Table of calculated density, formation energy and volume per atom: crystals that contain aluminium

Listed below are 6 crystals that contain aluminium together with their density, formation energy and volume per atom. Each value comes from a calculation with PBE in CP2K.

```
crystal     structure  density (g/cm³)  formation energy (eV/atom)  volume per atom (Å³)
LaAl4Co          Pmma            4.627                     -0.4973                 18.29
Li2ZrAlBO6        R3m            2.756                     -2.4584                 13.09
Al2O3            R-3c            3.872                     -2.9984                  8.74
Al2Ga2Sb3P        R3m            4.379                     -0.2043                 27.95
Ti2Al5Pt           P2            5.540                     -0.3967                 15.95
AlMoN2         P4/mmm            6.452                     -0.4617                  9.71
```

The volume per atom ranges from 8.74 Å³ for Al2O3 to 27.95 Å³ for Al2Ga2Sb3P. The volume per atom and the formation energy mostly move in the same direction. A crystal with a larger volume per atom usually also has a higher formation energy. Comparing LaAl4Co with Ti2Al5Pt shows an exception. The volume per atom of LaAl4Co is larger (18.29 Å³ against 15.95 Å³), while its formation energy is lower (-0.4973 eV/atom against -0.3967 eV/atom).